Each row gives mean nearest-neighbour distance and layer spacing for one of 9 sheets that contain titanium. The values come from PBE+D3(BJ) calculations in VASP.

```
crystal	form	mean nearest-neighbour distance (Å)	layer spacing (Å)
ZrTiP2Cl2	2 layers	2.50	7.290
TiSeS	parallel, Se over S	2.45	6.348
TiSnSe2S2	3 layers	2.50	5.904
TiZnSb2	2 layers	2.65	6.667
ZrTiTeSe3	2 layers	2.62	6.208
TiMo3Te8	2 layers	2.73	13.102
TiS2	4 layers	2.41	5.567
ZrTiSeS5	2 layers	2.34	8.964
ZrTi3N4Cl4	2 layers	2.16	7.855
```

TiMo3Te8 and TiS2 mark the two ends of the layer spacing range. The value is 13.102 Å for TiMo3Te8 and 5.567 Å for TiS2. In this table the mean nearest-neighbour distance and the layer spacing show no clear relation.